Crystals of the NiAs type: elastic constant C44, lattice parameter c, elastic constant C12 and elastic constant C33

For 9 crystals of the NiAs type, we calculated the elastic constant C44, lattice parameter c, elastic constant C12 and elastic constant C33 with PET-OMat-S, using UPET 0.3.1. The results are collected in the table below.

```
crystal  C44 (GPa)  c (Å)  C12 (GPa)  C33 (GPa)
TaCu          56.6  4.594        201        236
NbCu          59.2  4.683        157        196
PtAs           4.4  5.543        112        257
PtSn          51.3  5.495        107        256
IrPb          66.6  5.674         91        201
AlRh          61.0  7.914         90        316
AlAg          30.1  8.978         77        175
ZrTe         100.2  7.982         43        177
ScS           72.9  6.383         38        159
```

- Of all entries, AlAg has the largest lattice parameter c (8.978 Å), while TaCu has the smallest (4.594 Å).
- As a rule, the lattice parameter c tends to be smaller where the elastic constant C12 is higher.
- An example that does not fit is AlAg, whose elastic constant C12 (77 GPa) is higher than that of ScS (38 GPa), although its lattice parameter c (8.978 Å) is larger than that of ScS (6.383 Å).
- With 91 GPa and 90 GPa, IrPb and AlRh are nearly equal in elastic constant C12, yet the lattice parameter c is 5.674 Å for IrPb and 7.914 Å for AlRh.